We calculated the density of states near the Fermi level, degree of spin polarisation near the Fermi level and maximum atomic spin moment of 11 crystals of space group P-6m2 with PBEsol in FLEUR, and the table collects the results.

| crystal | DOS within 0.2 eV of the Fermi level (states/eV per atom) | degree of spin polarisation (%) | max. spin moment of an atom (μB) |
|---|---|---|---|
| NbCrSe2 | 0.4 | 37.62 | 3.5 |
| LaFeNi4 | 1.0 | 55.74 | 2.5 |
| ZnCoO2 | 0.5 | 91.07 | 2.5 |
| Mn2FeCoGe2 | 0.7 | 0.23 | 2.3 |
| Fe3Ni3Sn2 | 0.8 | 43.16 | 2.2 |
| Fe3Ge2 | 0.8 | 23.54 | 2.0 |
| VPd4Ge | 1.0 | 38.12 | 1.4 |
| CoRu2Mo | 1.1 | 1.49 | 1.2 |
| CoIrRu2 | 0.9 | 1.89 | 1.1 |
| Ni3Cu | 1.5 | 74.39 | 0.7 |
| LaNi4Au | 1.0 | 40.67 | 0.3 |

The maximum atomic spin moment ranges from 0.3 μB for LaNi4Au to 3.5 μB for NbCrSe2. A higher density of states near the Fermi level tends to go with a smaller maximum atomic spin moment in this table. For LaFeNi4 and Fe3Ge2, the density of states near the Fermi level is 1.0 states/eV per atom and 0.8 states/eV per atom, and the maximum atomic spin moment is 2.5 μB and 2.0 μB. Here the crystal with the higher density of states near the Fermi level has the larger maximum atomic spin moment, against the tendency.